Crystals of four elements: band gaps

This table lists the band gaps of 6 crystals of four elements, which I calculated with SOGGA11-X in VASP 6.6.1. All structures come from an earlier relaxation with r2SCAN, and I used them as they were. Unlike the other columns, the mean atomic mass needs no calculation beyond the formula.

| crystal | structure | mean atomic mass (u) | band gap (eV) |
|---|---|---|---|
| AlAgSnTe4 | I-4 | 109.1 | 2.8 |
| ZrAlAgTe4 | I-4 | 105.2 | 3.2 |
| Cs2Ca2SbAs | P4mm | 90.4 | 3.4 |
| BeCdSn2As4 | I-42m | 82.3 | 2.0 |
| Cs2Ca2AsP | P4mm | 75.3 | 3.6 |
| K2TaNbO6 | Imm2 | 44.8 | 5.5 |

As a rule, the band gap is smaller where the mean atomic mass is higher, though not in every case. This does not hold for ZrAlAgTe4 and BeCdSn2As4: ZrAlAgTe4 has the higher mean atomic mass of the two, 105.2 u against 82.3 u, and still the larger band gap, 3.2 eV against 2.0 eV.